# Point defects in crystals that contain molybdenum, calculated outward shift of the neighbours, defect formation energy and maximum shift of a host atom

The table below holds outward shift of the neighbours, defect formation energy and maximum shift of a host atom for 9 point defects in crystals that contain molybdenum. All values were calculated with PET-OMat-S+D3(BJ) using UPET.

\begin{tabular}{lrrrrr}
\hline
crystal & crystal structure & defect & mean outward shift of neighbours (Å) & defect formation energy (eV) & max. shift of a host atom (Å) \\
\hline
Mo2TeSeS2 & P3m1 & Se vacancy, cell of 23 atoms & -0.1 & 3.26 & 0.080 \\
WMoSe4 & P-6m2 & Se vacancy (next to 3 W), +0.75\% biaxial strain in the (0001) plane, cell of 23 atoms & -0.1 & 3.51 & 0.058 \\
WMoSe3S & P3m1 & W vacancy, −2\% biaxial strain in the (0001) plane, cell of 23 atoms & 0.0 & 5.01 & 0.172 \\
W2Mo2SeS7 & Cm & S vacancy (site 4 of 7), cell of 23 atoms & 0.0 & 3.68 & 0.048 \\
Mo4SeS7 & P3m1 & Se vacancy, cell of 47 atoms & 0.0 & 2.84 & 0.039 \\
Mo2SeS3 & P3m1 & Se vacancy, cell of 23 atoms & 0.0 & 2.90 & 0.037 \\
WMo3Se2S6 & P3m1 & S vacancy (site 4 of 6), cell of 35 atoms & 0.0 & 3.44 & 0.115 \\
W3MoSe4S4 & Pmm2 & Se-on-S antisite (site 1 of 2), cell of 24 atoms & 0.0 & 0.55 & 0.027 \\
WMoSe2S2 & P3m1 & S vacancy (site 2 of 4), cell of 35 atoms & 0.0 & 3.46 & 0.137 \\
\hline
\end{tabular}

Where the maximum shift of a host atom is larger, the defect formation energy is mostly higher too. The S vacancy in WMo3Se2S6 vs the S vacancy in W2Mo2SeS7: the maximum shift of a host atom of the S vacancy in WMo3Se2S6 is larger (0.115 Å vs 0.048 Å), its defect formation energy lower (3.44 eV vs 3.68 eV). Contrary to the trend. The W vacancy in WMoSe3S has the highest defect formation energy in the table, 5.01 eV. The Se-on-S antisite in W3MoSe4S4 has the lowest, 0.55 eV. Defect energies: neutral defects, atoms exchanged with the pure elements.